### Values of change in volume per atom and distance to the site's neighbours for point defects in crystals that contain arsenic

Listed here are the change in volume per atom and distance to the site's neighbours of 11 point defects in crystals that contain arsenic. Each value was computed with PET-OMat-S in UPET.

<table>
<tr><th>crystal</th><th>crystal structure</th><th>defect</th><th>change in volume (%)</th><th>mean distance to neighbours (Å)</th></tr>
<tr><td>K2SnAs2</td><td>Ibam</td><td>Bi-doped, cell of 30 atoms</td><td>1.5</td><td>2.8755</td></tr>
<tr><td>Li2Mg3As2Se</td><td>P4/mmm</td><td>16.7% Sb</td><td>4.1</td><td>2.8638</td></tr>
<tr><td>Ga8SbAs7</td><td>R3m</td><td>Pb-doped, cell of 48 atoms</td><td>1.7</td><td>2.7575</td></tr>
<tr><td>In2AsN</td><td>P-4m2</td><td>Ge-doped, cell of 32 atoms</td><td>0.1</td><td>2.6490</td></tr>
<tr><td>Al6As5P</td><td>P3m1</td><td>In-doped, cell of 36 atoms</td><td>1.2</td><td>2.6258</td></tr>
<tr><td>AlInAs2</td><td>R3m</td><td>12.5% Cd</td><td>-0.3</td><td>2.6221</td></tr>
<tr><td>KSnAs</td><td>P6_3mc</td><td>Ga-doped, cell of 24 atoms</td><td>-1.1</td><td>2.6012</td></tr>
<tr><td>Ga2InAs2P</td><td>Imm2</td><td>10% S</td><td>-0.1</td><td>2.5689</td></tr>
<tr><td>Ga3In2As5</td><td>R3m</td><td>6.67% Si</td><td>-0.4</td><td>2.5137</td></tr>
<tr><td>InAs</td><td>zinc blende</td><td>12.5% Si</td><td>-2.6</td><td>2.4936</td></tr>
<tr><td>FeAs2</td><td>Pnnm</td><td>Ge-doped, cell of 24 atoms</td><td>0.2</td><td>2.4508</td></tr>
</table>

In general, the larger the distance to the site's neighbours, the larger the change in volume per atom. This does not hold for Ga-doped KSnAs and Ge-doped FeAs2. Ga-doped KSnAs has the larger distance to the site's neighbours of the two, 2.6012 Å against 2.4508 Å. Its change in volume per atom of -1.1 % is smaller than the 0.2 % of Ge-doped FeAs2. The distance to the site's neighbours is largest for Bi-doped K2SnAs2 (2.8755 Å) and smallest for Ge-doped FeAs2 (2.4508 Å). The mean distance to the site's neighbours is 2.5695 Å for the 5 crystals that contain indium and 2.6958 Å for the rest.